# Calculated density, lattice parameter a and density of states near the Fermi level for crystals of space group Immm that contain ruthenium

Below you'll find density, lattice parameter a and density of states near the Fermi level for 9 crystals of space group Immm that contain ruthenium. These are calculated values. I used GPAW 26.7.0 with PBEsol. The mean atomic mass column comes straight from the formula, not from the calculations.

| crystal | density (g/cm³) | a (Å) | DOS within 0.2 eV of the Fermi level (states/eV per atom) | mean atomic mass (u) |
|---|---|---|---|---|
| Ni2RuSi6 | 5.246 | 3.81 | 0.2 | 43 |
| AlRu3 | 10.262 | 2.89 | 0.9 | 83 |
| PtRu2 | 15.855 | 2.69 | 0.8 | 132 |
| Rh2Ru | 12.574 | 2.67 | 0.9 | 102 |
| Co2RuSi6 | 5.362 | 3.78 | 0.4 | 43 |
| NiRu3 | 11.727 | 2.75 | 1.1 | 90 |
| NiCu2Ru2 | 10.626 | 2.65 | 0.8 | 78 |
| NiRu2 | 11.634 | 2.65 | 1.0 | 87 |
| CoRu2Si6 | 5.723 | 3.65 | 0.3 | 48 |

Lattice parameter a and density tend to go opposite ways. Where the lattice parameter a is larger, the density is usually lower. Compare PtRu2 with NiCu2Ru2. PtRu2 has a larger lattice parameter a (2.69 Å against 2.65 Å). Its density, though, is higher: 15.855 g/cm³ against 10.626 g/cm³. The lattice parameter a is almost equal for PtRu2 (2.69 Å) and NiCu2Ru2 (2.65 Å). The density is not. It is 15.855 g/cm³ for PtRu2 and 10.626 g/cm³ for NiCu2Ru2.